## On the lattice parameter c, volume per atom, formation energy and density of crystals of the CdI2 type

The table below lists the lattice parameter c, volume per atom, formation energy and density of 8 crystals of the CdI2 type, which I calculated with SevenNet-0+D3(BJ) in SevenNet.

| crystal | c (Å) | volume per atom (Å³) | formation energy (eV/atom) | density (g/cm³) |
|---|---|---|---|---|
| SnS2 | 5.840 | 22.666 | -0.54 | 4.465 |
| SnSe2 | 5.819 | 24.891 | -0.42 | 6.152 |
| PtS2 | 4.828 | 17.431 | -0.46 | 8.231 |
| MgCl2 | 5.957 | 22.501 | -2.05 | 2.342 |
| MgI2 | 6.789 | 33.598 | -1.38 | 4.582 |
| ZrS2 | 5.666 | 21.697 | -1.61 | 3.963 |
| MgBr2 | 6.354 | 26.842 | -1.76 | 3.797 |
| HfS2 | 5.719 | 21.433 | -1.69 | 6.266 |

Broadly, I see volume per atom and lattice parameter c rising and falling together here, in the sense that a larger volume per atom tends to come with a larger lattice parameter c. Compare SnSe2 and MgCl2. The volume per atom is 24.891 Å³ for SnSe2 and 22.501 Å³ for MgCl2, the lattice parameter c 5.819 Å and 5.957 Å. Here the crystal with the larger volume per atom has the smaller lattice parameter c, contrary to the trend.